The table lists band gap, effective electron mass and formation energy for 8 crystals that contain selenium, all calculated with r2SCAN+rVV10 in the unnamed plane-wave code.

| crystal | structure | band gap (eV) | electron mass (mₑ) | formation energy (eV/atom) |
|---|---|---|---|---|
| MgZn5Te3Se3 | P3m1 | 1.2 | 0.143 | -0.706 |
| GeBiSb3Se7 | P3m1 | 0.3 | 0.150 | -0.287 |
| MgSc2Se4 | R-3m | 1.7 | 2.233 | -1.576 |
| In6TeSe3S2 | Cm | 1.0 | 0.133 | -0.643 |
| In4Se3S | P3m1 | 0.9 | 0.130 | -0.674 |
| CdCoSe2 | P-4m2 | 0.5 | 0.969 | -0.243 |
| ZnSnPbSe4 | I-4 | 0.8 | 0.561 | -0.462 |
| Be4Se3O | P-43m | 2.0 | 0.389 | -1.183 |

On the whole, a higher formation energy went with a smaller band gap in this table. The comparison of In6TeSe3S2 with In4Se3S ran the other way. With -0.643 eV/atom against -0.674 eV/atom, In6TeSe3S2 had the higher formation energy, yet its band gap of 1.0 eV was larger than the 0.9 eV of In4Se3S. In band gap, the table spanned 0.3 eV (GeBiSb3Se7) to 2.0 eV (Be4Se3O).

Calculations of this kind do not show whether all of these crystals can be made, and some of them exist only on paper.